Using r2SCAN in the unnamed plane-wave code, the formation energy, volume per atom and density of states near the Fermi level were calculated for 11 crystals that contain nitrogen, and these values make up the table below.

| crystal | structure | formation energy (eV/atom) | volume per atom (Å³) | DOS within 0.2 eV of the Fermi level (states/eV per atom) |
|---|---|---|---|---|
| ZrTi2VN4 | C2/m | -1.75 | 10.1 | 0.3 |
| Nb2MoCN2 | I4/mmm | -0.72 | 10.7 | 0.5 |
| ZrHfTiN3 | Imm2 | -1.89 | 11.1 | 0.4 |
| Hf3TiN4 | Pmmm | -1.88 | 11.2 | 0.3 |
| HfNb3C2N2 | P-6m2 | -1.10 | 11.2 | 0.3 |
| HfCuN2 | I4_1/amd | -0.84 | 11.4 | 0.3 |
| Hf4NbN5 | R-3m | -1.74 | 11.4 | 0.3 |
| Nb2Si2CN | P4mm | -0.29 | 11.5 | 0.3 |
| Zr4C3N | Pm-3m | -1.34 | 12.8 | 0.2 |
| Y4HfN5 | I4/m | -1.98 | 13.9 | 0.1 |
| Ca2N | R-3m | -0.90 | 23.9 | 0.3 |

At 23.9 Å³, the volume per atom of Ca2N is the largest in the table, whereas ZrTi2VN4 has the smallest volume per atom, with 10.1 Å³. In most cases, the crystals with a higher density of states near the Fermi level are the ones whose volume per atom is smaller, so the two properties tend to change in opposite directions. Not all crystals fit this pattern, as the case of ZrHfTiN3 and ZrTi2VN4 shows: the density of states near the Fermi level of ZrHfTiN3 is higher (0.4 states/eV per atom against 0.3 states/eV per atom), while its volume per atom is larger (11.1 Å³ against 10.1 Å³). The same kind of deviation also appears for Ca2N and Zr4C3N. Although Ca2N has the higher density of states near the Fermi level, with 0.3 states/eV per atom compared to 0.2 states/eV per atom for Zr4C3N, its volume per atom is larger, at 23.9 Å³ against 12.8 Å³.